The degree of spin polarisation near the Fermi level, net spin moment per atom and Fermi velocity of crystals that contain dysprosium

In the table, 6 crystals that contain dysprosium appear with their degree of spin polarisation near the Fermi level, net spin moment per atom and Fermi velocity. Each value was calculated with PBE in FLEUR. Before these calculations, the crystal structures had been relaxed with PBEsol.

```
crystal	structure	degree of spin polarisation (%)	net moment per atom (μB)	mean Fermi velocity (×10⁵ m/s)
DyAs	rock salt	98	2.46	0.2
DyPtBi	half-Heusler	97	1.63	0.3
Dy2NiIr	Heusler	93	2.42	0.6
DyAl	CsCl type	95	2.41	0.4
LiDySe2	R-3m	100	1.25	0.2
DyScTe2	R-3m	88	1.08	0.6
```

The highest degree of spin polarisation near the Fermi level in the table belonged to LiDySe2, at 100 %, while DyScTe2 had the lowest degree of spin polarisation near the Fermi level, at 88 %. The table showed a tendency for the Fermi velocity to be lower in crystals whose degree of spin polarisation near the Fermi level was higher.